## Calculated distance to the site's neighbours and change in volume per atom of point defects in crystals that contain selenium

The table below lists the distance to the site's neighbours and change in volume per atom of 11 point defects in crystals that contain selenium, calculated with PET-OMat-S in UPET.

```
crystal      crystal structure                      defect  mean distance to neighbours (Å)  change in volume (%)
Zn3CdTe2Se2               Cmm2  Sb-doped, cell of 32 atoms                           2.8839                 1.305
Cu2ZnSnSe4                 I-4  Cd-doped, cell of 32 atoms                           2.6628                 2.787
CdPd5Se                 P4/mmm                      10% Pt                           2.8323                 0.132
Zn3HgSe2S2                Amm2                      25% Sb                           2.5934                 4.880
Mg3SeS2                   P3m1  Te-doped, cell of 24 atoms                           2.7337                 3.455
MgPbTeSe                   R3m  Bi-doped, cell of 28 atoms                           3.1272                 0.170
Zn4SeS3                   Amm2   P-doped, cell of 32 atoms                           2.2881                −0.385
ZnCd3Se4                  P3m1                    16.7% Al                           2.5417                −1.201
MgCdSe2                   P3m1   I-doped, cell of 36 atoms                           3.0164                 1.896
Cd2TeSe                   P3m1  Sb-doped, cell of 36 atoms                           2.7508                 0.204
BeSe               zinc blende                      3.7% I                           2.5105                 1.164
```

There is no evident relation in this table between the distance to the site's neighbours of a crystal and its change in volume per atom.